The table below gives the electron affinity, band gap and ionisation energy of 6 films that contain zinc, calculated with PBE0@PBE in GPAW. The calculations used crystal structures that had previously been relaxed with PBEsol.

| crystal | crystal structure | film | electron affinity (eV) | band gap (eV) | ionisation energy (eV) |
|---|---|---|---|---|---|
| BaZnF4(110) | Cmc2_1 | 12.1 Å | 0.776 | 7.8 | 8.5 |
| K4ZnAs2(11-20) | R-3m | 14.2 Å | 2.006 | 1.6 | 3.7 |
| MgZnTe2(11-20) | R3m | 8.8 Å | 2.766 | 3.6 | 6.4 |
| Zn2SeS(10-10) | P6_3mc | 10.1 Å | 3.169 | 3.5 | 6.6 |
| ZnSb(010) | Pbca | 11.5 Å | 3.571 | 1.4 | 5.0 |
| ZnSe2(110) | Pa-3 | 6.6 Å | 3.596 | 2.4 | 6.0 |

The largest band gap belongs to BaZnF4(110) (7.8 eV), and the smallest band gap to ZnSb(010) (1.4 eV). There is a general tendency for the band gap to be larger where the ionisation energy is higher. An exception can be seen in Zn2SeS(10-10), whose ionisation energy (6.6 eV) is higher than that of MgZnTe2(11-20) (6.4 eV), while its band gap (3.5 eV) is smaller than that of MgZnTe2(11-20) (3.6 eV).